# Computed maximum zone-centre phonon frequency without LO shift, formation energy and volume per atom for crystals that contain indium

For 6 crystals that contain indium, we calculated maximum zone-centre phonon frequency without LO shift, formation energy and volume per atom with PET-OMat-S in UPET. The results are in the table.

```
crystal	max. phonon at Γ, no LO shift (cm⁻¹)	formation energy (eV/atom)	volume per atom (Å³)
In4Ag3Au (P3m1)	148	-0.011	21.7
In4Sb2AsP (Pm)	280	-0.134	32.3
AlIn3P4 (P-43m)	380	-0.325	24.9
Ga2In3As2N3 (Imm2)	481	-0.003	18.6
YIn2N3 (P-3m1)	538	-0.431	13.6
AlIn4N5 (C2/m)	564	0.044	12.2
```

In most cases, the crystal with the larger volume per atom has the lower maximum zone-centre phonon frequency without LO shift. In4Sb2AsP is an exception. Its volume per atom is larger than that of In4Ag3Au (32.3 Å³ against 21.7 Å³), but its maximum zone-centre phonon frequency without LO shift is higher (280 cm⁻¹ against 148 cm⁻¹).

Of the crystals, 3 contain nitrogen. Their mean volume per atom is 14.8 Å³, against 26.3 Å³ for the others. Of all crystals here, In4Sb2AsP has the largest volume per atom (32.3 Å³) and AlIn4N5 the smallest volume per atom (12.2 Å³).